### Table of net spin moment per atom and work function for films that contain nickel

The following table holds calculated net spin moment per atom and work function for 10 films that contain nickel. The calculations used LDA and were run in Quantum ESPRESSO. Before these calculations, the structures were relaxed with PBEsol.

| crystal | crystal structure | film | net moment per atom (μB) | work function (eV) |
|---|---|---|---|---|
| NiCu(11-20) | – | 7 Å, Cu at the surface | 0.2 | 4.840 |
| Ni3Cu2Pt(11-20) | – | 7 Å, Pt at the surface | 0.3 | 5.380 |
| CoNiCu(0001) | – | 12 Å, Cu at the surface | 0.8 | 5.324 |
| CoNiPt(0001) | – | 12 Å, Pt at the surface | 0.9 | 5.571 |
| FeNi3Pt(100) | – | 7 Å, Pt at the surface | 1.0 | 5.632 |
| CoNi2(0001) | CdI2 type | 6.0 Å | 1.1 | 5.240 |
| FeNiPd(010) | Imm2 | 8.8 Å | 1.3 | 4.952 |
| Co2Ni(0001) | CdI2 type | 18.0 Å | 1.3 | 5.515 |
| FeCoNi(0001) | – | 12 Å, Fe at the surface | 1.5 | 5.532 |
| FeNi(110) | P4/mmm | 10.5 Å | 1.7 | 4.959 |

Between net spin moment per atom and work function, the values in the table reveal no clear connection. The mean net spin moment per atom is 0.4 μB for the 3 crystals that contain copper and 1.3 μB for the others. The largest net spin moment per atom in the table belongs to FeNi(110), the smallest net spin moment per atom to NiCu(11-20).